## Calculated minimum optical phonon frequency, maximum zone-centre phonon frequency without LO shift, electronic permittivity and minimum direct gap of crystals that contain titanium

8 crystals that contain titanium are listed below with their minimum optical phonon frequency, maximum zone-centre phonon frequency without LO shift, electronic permittivity and minimum direct gap. All values were calculated with LDA in VASP.

| crystal | min. optical phonon at Γ (cm⁻¹) | max. phonon at Γ, no LO shift (cm⁻¹) | electronic relative permittivity | minimum direct gap (eV) |
|---|---|---|---|---|
| Sr2TiSnO6 (I4/m) | -36.71 | 808 | 4.940 | 3.212 |
| BaSrTiSnO6 (Pmm2) | 72.27 | 787 | 4.971 | 3.147 |
| BaTiO3 (Amm2) | -61.42 | 511 | 6.300 | 2.182 |
| ZrTiGe2O6 (I4mm) | -192.37 | 856 | 6.321 | 2.420 |
| SrCaTi2O6 (I-42m) | -77.36 | 838 | 6.377 | 2.245 |
| BaCaTi2O6 (I-42m) | -90.10 | 799 | 6.555 | 1.964 |
| TiO2 (Pbcn) | 159.14 | 823 | 7.586 | 2.681 |
| TiPtSn (half-Heusler) | 187.59 | 222 | 19.929 | 1.548 |

Where the minimum direct gap is larger, the electronic permittivity is usually lower. Compare TiO2 and BaTiO3: minimum direct gap 2.681 eV against 2.182 eV, electronic permittivity 7.586 against 6.300. Despite the larger minimum direct gap, TiO2 has the higher electronic permittivity. Averaged over the 3 crystals that contain strontium, the minimum direct gap is 2.868 eV. Averaged over the others, it is 2.159 eV. Negative entries in the phonon table denote imaginary frequencies. A structure with such a mode is not stable in this form.